This table holds calculated quasiparticle mass enhancement and maximum lasting d-shell moment for 9 crystals of space group P3m1 that contain carbon. The method was PBEsol+DMFT, run in w2dynamics. Structural relaxation was done first, with r2SCAN, not with the method used for the values here. The DMFT results are for the paramagnetic state at 600 K.

```
crystal    mass enhancement  max. lasting moment of a d shell (μB)
TaNb2WC2               1.05                                  0.061
TaNb2MoC2              1.07                                  0.074
Ta2Nb2CN               1.05                                  0.085
TiWSiC3                1.05                                  0.091
TiTa2SiC4              1.04                                  0.091
NbSi3C4                1.07                                  0.136
Ti2Ta2CN               1.14                                  0.155
TiMoSiC3               1.13                                  0.194
Nb2V2CN3               1.21                                  0.228
```

Of all the crystals here, Nb2V2CN3 has the largest maximum lasting d-shell moment: 0.228 μB. At the other end sits TaNb2WC2, with 0.061 μB. Here maximum lasting d-shell moment and quasiparticle mass enhancement mostly rise together. A larger maximum lasting d-shell moment usually comes with a larger quasiparticle mass enhancement. TiWSiC3 is an exception. Its maximum lasting d-shell moment is larger than that of TaNb2MoC2 (0.091 μB against 0.074 μB). Yet its quasiparticle mass enhancement is smaller: 1.05 against 1.07. Take the averages. The 5 crystals that contain tantalum come to 0.093 μB in maximum lasting d-shell moment, and the rest to 0.162 μB.

A calculation cannot show that a crystal can be made. Some of those listed exist only on paper.